### Calculated electron affinity, minimum direct gap and ionisation energy, single layers

The following table holds electron affinity, minimum direct gap and ionisation energy of 12 single layers, as computed with PBE0@PBE in GPAW. Before these calculations, another method, PBE, relaxes the crystal structures.

| crystal | electron affinity (eV) | minimum direct gap (eV) | ionisation energy (eV) |
|---|---|---|---|
| ZnGeCl6 | 4.544 | 4.7 | 9.211 |
| CdI2 | 3.319 | 4.3 | 7.441 |
| InS | 4.115 | 3.2 | 7.216 |
| BN | 0.685 | 6.8 | 7.022 |
| SnI2 | 3.401 | 3.8 | 6.803 |
| GeI2 | 3.255 | 4.0 | 6.780 |
| WMoS4 | 3.449 | 3.0 | 6.420 |
| Bi4Te3Se3 | 4.359 | 2.4 | 6.301 |
| GeS | 2.744 | 3.3 | 5.939 |
| As2Se3 | 4.064 | 1.9 | 5.891 |
| WMoSe4 | 3.084 | 2.7 | 5.762 |
| WMoTe4 | 3.069 | 2.2 | 5.276 |

BN has the largest minimum direct gap in the table, at 6.8 eV, and As2Se3 the smallest, at 1.9 eV. The minimum direct gap and the ionisation energy tend to rise together here: a larger minimum direct gap usually comes with a higher ionisation energy. GeI2 and InS do not fit the tendency. With the larger minimum direct gap (4.0 eV against 3.2 eV), GeI2 still has the lower ionisation energy (6.780 eV against 7.216 eV).